Computed band gaps for crystals of space group Fm-3m

The band gaps reported here for 10 crystals of space group Fm-3m are calculated values. I obtained them with rSCAN, as implemented in GPAW 26.7.0, and list them in the table. Before these calculations, I had relaxed all structures with r2SCAN. The mean atomic mass follows from the formula and does not depend on the calculations.

\begin{tabular}{lrr}
\hline
crystal & mean atomic mass (u) & band gap (eV) \\
\hline
InAu3 & 176.4 & 0.00 \\
Cs2RbAgF6 & 57.3 & 0.00 \\
Ba2ZrTiSe6 & 88.8 & 0.00 \\
InW3 & 166.6 & 0.00 \\
Cs2KAgF6 & 52.7 & 0.00 \\
K2CuSbBr6 & 74.3 & 0.48 \\
Cs2AgBiCl6 & 79.5 & 2.15 \\
K3PCl6 & 36.1 & 3.23 \\
SnF3 & 43.9 & 3.38 \\
GeF3 & 32.4 & 4.24 \\
\hline
\end{tabular}

On the whole, the mean atomic mass falls as the band gap rises: where the band gap is larger, the mean atomic mass is mostly lower. An exception is Cs2AgBiCl6: its band gap of 2.15 eV is larger than that of Cs2KAgF6 (0.00 eV), but its mean atomic mass is higher, 79.5 u compared with 52.7 u.

Calculations of this kind do not show whether all of these crystals can be made, and some of them exist only on paper.